For each of 9 point defects in crystals that contain carbon, the table gives change in volume per atom and distance to the site's neighbours. The values come from calculations with PET-OMAD-S+D3(BJ), carried out in UPET.

```
crystal,crystal structure,defect,change in volume (%),mean distance to neighbours (Å)
Si7Ge2C3,Cm,"Bi-doped, cell of 36 atoms",1.8,2.58
Ti4GeC3,P-43m,"Sb-doped, cell of 32 atoms",1.5,2.53
Mg2C,antifluorite,"Ag-doped, cell of 24 atoms",0.8,2.44
Ta2NbVC2,P3m1,25% Ti,0.9,2.10
TiSiC2,P6_3mc,25% Sb,5.2,2.09
GeC,P3m1,"Al-doped, cell of 30 atoms",0.4,1.99
SiSnC2,P3m1,25% B,-1.9,1.98
Si5SnC6,R3,"N-doped, cell of 24 atoms",-0.5,1.97
SiC,P6_3mc,"6.25% N, −1.5% biaxial strain in the (0001) plane",-0.2,1.90
```

Across the table, the distance to the site's neighbours ranges from 1.90 Å for SiC with 6.25% N to 2.58 Å for Bi-doped Si7Ge2C3. A larger change in volume per atom mostly goes with a larger distance to the site's neighbours in this set. The tendency does not hold in every case. Compare TiSiC2 with 25% Sb and Sb-doped Ti4GeC3: the former has the larger change in volume per atom (5.2 % against 1.5 %), but its distance to the site's neighbours is smaller (2.09 Å against 2.53 Å).